Each of the 15 crystals that contain oxygen in the table was calculated with PBEsol using the unnamed code, and the columns give their mean nearest-neighbour distance, minimum direct gap, density and formation energy.

| crystal | structure | mean nearest-neighbour distance (Å) | minimum direct gap (eV) | density (g/cm³) | formation energy (eV/atom) |
|---|---|---|---|---|---|
| In2Ge3O6 | I4/mmm | 2.0128 | 0.87 | 5.8 | -0.92 |
| LiCuO | Cmcm | 1.8326 | 1.18 | 3.8 | -1.10 |
| Rb3NbO8 | I-42m | 1.8535 | 2.97 | 4.0 | -1.46 |
| ZnGaIn3CdO8 | R3m | 2.0615 | 1.20 | 6.7 | -1.57 |
| Y2AgAuO4 | P-6m2 | 2.0786 | 2.62 | 7.0 | -2.29 |
| Ba3ZrPb2O9 | P-3m1 | 2.2761 | 1.13 | 7.7 | -2.31 |
| LuSbO4 | I4_1/a | 1.9714 | 2.26 | 8.3 | -2.37 |
| Zr2HfSnSe2O6 | Fmm2 | 2.1035 | 1.59 | 6.6 | -2.45 |
| LaScGa2O6 | I-42m | 2.0210 | 3.20 | 6.4 | -2.63 |
| Ba2TaInO6 | Fm-3m | 2.1887 | 4.36 | 7.8 | -2.77 |
| LaAl2GaO6 | R3 | 1.9578 | 4.02 | 5.7 | -2.81 |
| TiO2 | Pbca | 1.8746 | 2.34 | 4.2 | -3.13 |
| ScNbO4 | P2/c | 1.9397 | 3.59 | 4.9 | -3.16 |
| BaCaTi2O6 | Amm2 | 2.0176 | 2.49 | 5.1 | -3.21 |
| HfO2 | P2_1/c | 2.0713 | 4.05 | 10.2 | -3.57 |

- The largest mean nearest-neighbour distance in the table belongs to Ba3ZrPb2O9 (2.2761 Å), the smallest to LiCuO (1.8326 Å).
- As a rule, though not always, a crystal with a larger mean nearest-neighbour distance also has a higher density.
- Zr2HfSnSe2O6 and LuSbO4 go against this trend. Zr2HfSnSe2O6 has the larger mean nearest-neighbour distance of the two (2.1035 Å against 1.9714 Å), yet its density, 6.6 g/cm³, is lower than that of LuSbO4, 8.3 g/cm³.
- Another case of this kind is Ba3ZrPb2O9 compared with HfO2. Although the mean nearest-neighbour distance of Ba3ZrPb2O9 (2.2761 Å) is larger than that of HfO2 (2.0713 Å), the density of Ba3ZrPb2O9 (7.7 g/cm³) is lower than that of HfO2 (10.2 g/cm³).